The table lists 6 sheets that contain selenium. For each, it gives the electron affinity and band gap. All values were calculated with revPBE+D3(BJ) in CP2K. The crystal structures were relaxed beforehand with PBE+D3(BJ).

| crystal | form | electron affinity (eV) | band gap (eV) |
|---|---|---|---|
| GeSnSe4 | single layer | 5.512 | 0.288 |
| BiSbSe3 | 2 layers | 4.779 | 0.511 |
| BiSb3Te4Se2 | single layer | 4.201 | 0.780 |
| GeAsSe | 3 layers | 3.852 | 1.577 |
| In6Te2Se3S | single layer | 4.098 | 1.625 |
| GaSe | turned 180°, Se over Se | 3.799 | 1.717 |

The top value of the band gap belongs to GaSe: 1.717 eV. The bottom value belongs to GeSnSe4: 0.288 eV. There is an inverse trend here. Where the band gap is larger, the electron affinity is mostly smaller. An exception is In6Te2Se3S compared with GeAsSe. Its band gap is larger: 1.625 eV versus 1.577 eV. Its electron affinity is larger: 4.098 eV versus 3.852 eV.